Computed values of minimum direct gap and effective electron mass: crystals of two elements

Calculations with PBE+U in SIESTA 5.4.2 gave the minimum direct gap and effective electron mass shown here for 8 crystals of two elements. Structures: relaxed with PBE prior to the calculations reported here. Unlike the other quantities, the mean atomic mass requires no calculation beyond the formula.

| crystal | structure | minimum direct gap (eV) | mean atomic mass (u) | electron mass (mₑ) |
|---|---|---|---|---|
| SnO2 | P4_2/nmc | 0.70 | 50.24 | 0.14 |
| SnO2 | C222_1 | 2.20 | 50.24 | 0.76 |
| GeO2 | C222_1 | 3.33 | 34.88 | 0.76 |
| ZrO2 | P4_2/nmc | 4.04 | 41.07 | 0.80 |
| HfO2 | P4_2/nmc | 4.72 | 70.16 | 0.86 |
| TiO2 | P4_2/nmc | 2.85 | 26.62 | 0.87 |
| TiO2 | C222_1 | 3.65 | 26.62 | 1.17 |
| SiO2 | C222_1 | 6.41 | 20.03 | 2.73 |

The largest minimum direct gap in the table belongs to SiO2 (6.41 eV), the smallest minimum direct gap to SnO2 (P4_2/nmc) (0.70 eV). Where the minimum direct gap is larger, the effective electron mass is mostly larger as well.

The tendency does not hold in every case. Compare ZrO2 and TiO2 (P4_2/nmc): the former has the larger minimum direct gap (4.04 eV against 2.85 eV), but its effective electron mass is smaller (0.80 mₑ against 0.87 mₑ). Going down the group, the minimum direct gap diminishes steadily: SiO2 6.41 eV, GeO2 3.33 eV, SnO2 (C222_1) 2.20 eV.